Crystals of space group Pnma: minimum direct gaps

The following table contains calculated values of minimum direct gaps for 9 crystals of space group Pnma. The calculations were carried out in GPAW 26.7.0 with r2SCAN. The mean atomic mass is not calculated in the same way as the other columns. It is obtained from the formula alone.

| crystal | minimum direct gap (eV) | mean atomic mass (u) |
|---|---|---|
| KClO3 | 6.131 | 24.5 |
| CsClO3 | 6.111 | 43.3 |
| TiO2 | 3.771 | 26.6 |
| KNaTe | 2.655 | 63.2 |
| ZnAgF3 | 2.104 | 46.0 |
| TlAgTe | 0.957 | 146.6 |
| TlAgSe | 0.888 | 130.4 |
| SrCaSi | 0.713 | 51.9 |
| NbTlS3 | 0.664 | 78.7 |

The minimum direct gap ranges from 0.664 eV for NbTlS3 to 6.131 eV for KClO3. When the crystals are compared in pairs, the one with the larger minimum direct gap usually has the lower mean atomic mass. Not all crystals follow the trend, as TlAgTe and SrCaSi show. The minimum direct gap is larger for TlAgTe (0.957 eV versus 0.713 eV), but the mean atomic mass of TlAgTe, 146.6 u, is higher than that of SrCaSi, 51.9 u. A mean minimum direct gap of 5.338 eV is found for the 3 crystals that contain oxygen, and one of 1.330 eV for all the others.